## Crystals that contain sodium: minimum direct gaps

For this exercise I calculated the minimum direct gaps of 7 crystals that contain sodium with revPBE, running FLEUR, and collected the results in the table below. I took crystal structures that had already been relaxed with PBEsol. Only the mean atomic mass is not a calculated result here. The formula determines it.

```
crystal     structure  minimum direct gap (eV)  mean atomic mass (u)
Na6CdI8         Fm-3m                      2.8                 84.37
NaBiS2           R-3m                      1.7                 74.02
Cs2NaSbCl6      Fm-3m                      3.3                 62.33
NaSnP          P6_3mc                      1.4                 57.56
KNaLi2Te2        Pmma                      2.2                 55.19
NaZnP          P4/nmm                      1.0                 39.78
NaNbO3           Amm2                      3.0                 32.78
```

Sorting the table by minimum direct gap does not bring the mean atomic mass values into any recognizable order. The largest minimum direct gap in the table belongs to Cs2NaSbCl6 (3.3 eV), the smallest to NaZnP (1.0 eV).